Gap between filled and empty levels and defect formation energy for a set of point defects in crystals that contain calcium

Listed below are the gap between filled and empty levels and defect formation energy of 7 point defects in crystals that contain calcium. All values were obtained from r2SCAN calculations in GPAW.

```
crystal    crystal structure                                                defect  gap between filled and empty levels (eV)  defect formation energy (eV)
SrCaTi2O6              I-42m                          Ti vacancy, cell of 39 atoms                                       0.0                        16.523
KCaCO3F                P-6m2                          Ca vacancy, cell of 27 atoms                                       0.2                        10.994
Ca3AsCl3               Pm-3m                          Cl vacancy, cell of 27 atoms                                       0.8                         4.916
CaAgAs                 P-62m  As vacancy (next to 6 Ag and 3 Ca), cell of 26 atoms                                       0.0                         2.497
CaLiP                  P-62m                          Li vacancy, cell of 26 atoms                                       0.0                         2.255
CaB6                   Pm-3m                          Ca vacancy, cell of 55 atoms                                       0.0                         2.035
SrCaSi                  Pnma                   Ca-on-Sr antisite, cell of 24 atoms                                       0.7                         0.082
```

Among the listed crystals, the defect formation energy is highest for the Ti vacancy in SrCaTi2O6 (16.523 eV) and lowest for the Ca-on-Sr antisite in SrCaSi (0.082 eV). The data give no indication of a systematic dependence of the gap between filled and empty levels on the defect formation energy.